Data on volume per atom and density for crystals of space group P4mm that contain arsenic

Using GPAW 26.7.0 with PBEsol, we calculated the volume per atom and density of 16 crystals of space group P4mm that contain arsenic, and the results are collected in the table.

```
crystal,volume per atom (Å³),density (g/cm³)
K2Ca2SbAs,35.16,2.794
K2Ca2BiAs,36.07,3.393
NaAsPI,28.98,3.664
BaSn2AsP,33.40,4.779
BaZn2AsP,25.20,4.929
Li2PbAsP,21.05,5.158
BaCd2AsP,28.94,5.371
CsLu2AsC,31.58,5.992
Ce2AsICl2,24.83,6.163
Li4Fe4BiAs3,15.12,6.267
LiZnFe2As2,13.85,6.670
Cr2Cu2AsP,12.81,7.278
Mg2Pb3As3,23.57,7.882
Mg2Tl3As3,22.90,8.035
BaPd2BiAs,24.06,8.753
Cu4BiAs,15.58,9.557
```

Among all entries, Cu4BiAs shows the highest density (9.557 g/cm³) and K2Ca2SbAs the lowest (2.794 g/cm³). As a rule, though not always, the entries with a higher density show a smaller volume per atom.

BaPd2BiAs and Li4Fe4BiAs3 run against this tendency: BaPd2BiAs has the higher density of the two (8.753 g/cm³ against 6.267 g/cm³), yet its volume per atom is larger (24.06 Å³ against 15.12 Å³). The higher density of BaPd2BiAs comes from its heavier atoms, 126.8 u on average against 57.1 u for Li4Fe4BiAs3. Density is mean atomic mass over volume per atom, and the mass difference outweighs the larger volume per atom of BaPd2BiAs. Close in density, at 6.163 g/cm³ and 6.267 g/cm³, the crystals Ce2AsICl2 and Li4Fe4BiAs3 still differ markedly in volume per atom, with 24.83 Å³ and 15.12 Å³.